The table below lists the density and mean nearest-neighbour distance of 11 crystals that contain selenium, calculated with LDA in SIESTA 5.4.2. The mean atomic mass in the table is not a calculated result but follows directly from the chemical formula.

```
crystal              mean atomic mass (u)  density (g/cm³)  mean nearest-neighbour distance (Å)
Ga4Cu4Se5S3 (P3m1)                   64.0            5.224                                 2.35
GaInCu2Se4 (I-4)                     78.4            5.803                                 2.41
ZnHgSeS (P3m1)                       94.3            6.717                                 2.42
RuSe4 (C2/m)                         83.4            6.758                                 2.45
MnCr3Se4 (P2/m)                      65.9            6.613                                 2.54
Nb2Mo2TeSe6S (P3m1)                  84.3            6.857                                 2.55
TaBiSe4 (P2/m)                      117.6            8.043                                 2.62
HgCdSe2 (R3m)                       117.7            7.005                                 2.62
Sn2Se3S (Cm)                         84.4            5.905                                 2.67
ScSbTeSe2 (R3m)                      90.5            5.800                                 2.78
BiSbTe2Se (C2/m)                    133.0            7.334                                 2.99
```

A crystal with a higher mean atomic mass usually also has a larger mean nearest-neighbour distance, with some exceptions. One counterexample is ZnHgSeS, whose mean atomic mass of 94.3 u is higher than that of Nb2Mo2TeSe6S (84.3 u). Its mean nearest-neighbour distance of 2.42 Å is nevertheless smaller than the 2.55 Å found for Nb2Mo2TeSe6S.